The following table gathers calculated effective electron mass, density and band gap for 16 crystals that contain magnesium. The calculations were performed in VASP 6.6.1 at the PBE level. It should be borne in mind that the mean atomic mass follows from the formula rather than from the calculations.

```
crystal                mean atomic mass (u)  electron mass (mₑ)  density (g/cm³)  band gap (eV)
MgAs2H4O8 (P-1)                        20.4               0.545            2.739           3.47
Mg4ZnO5 (C2/m)                         24.3               0.317            4.152           3.31
MgZnO2 (Pmmn)                          30.4               0.254            5.103           1.88
Mg3PbF8 (Pm-3m)                        36.0               0.778            4.850           4.18
MgZn2GeO4 (Cm)                         36.5               0.663            4.736           1.77
MgZn6O7 (Cm)                           37.8               0.168            5.073           0.92
CaMgGe (half-Heusler)                  45.7               0.347            2.904           0.71
Mg5Te2S3 (I-4m2)                       47.3               0.230            2.900           1.94
CsMgCl3 (P6_3/mmc)                     52.7               0.384            2.912           5.11
Mg5ZnHg2Se4S4 (P1)                     64.5               0.168            4.221           1.37
MgZn2CdSe4 (P3m1)                      72.9               0.101            4.659           0.90
Mg6CdTe5Se2 (R3m)                      75.3               0.170            3.854           1.31
MgZn2HgSe4 (Pmm2)                      83.9               0.081            5.346           0.64
Mg3ZnHg2Se6 (P3m1)                     84.4               0.075            5.075           0.45
MgZn3Te4 (Cm)                          91.4               0.099            4.926           1.17
Mg3Cd3Te5Se (P3m1)                     93.9               0.120            4.574           1.16
```

The effective electron mass ranges from 0.075 mₑ for Mg3ZnHg2Se6 to 0.778 mₑ for Mg3PbF8. The mean atomic mass and the effective electron mass broadly move in opposite directions: where the one is higher, the other is usually smaller. The tendency does not hold for MgZn2GeO4 and Mg4ZnO5. Although the mean atomic mass of MgZn2GeO4 is higher (36.5 u as against 24.3 u), its effective electron mass of 0.663 mₑ is larger than the 0.317 mₑ of Mg4ZnO5.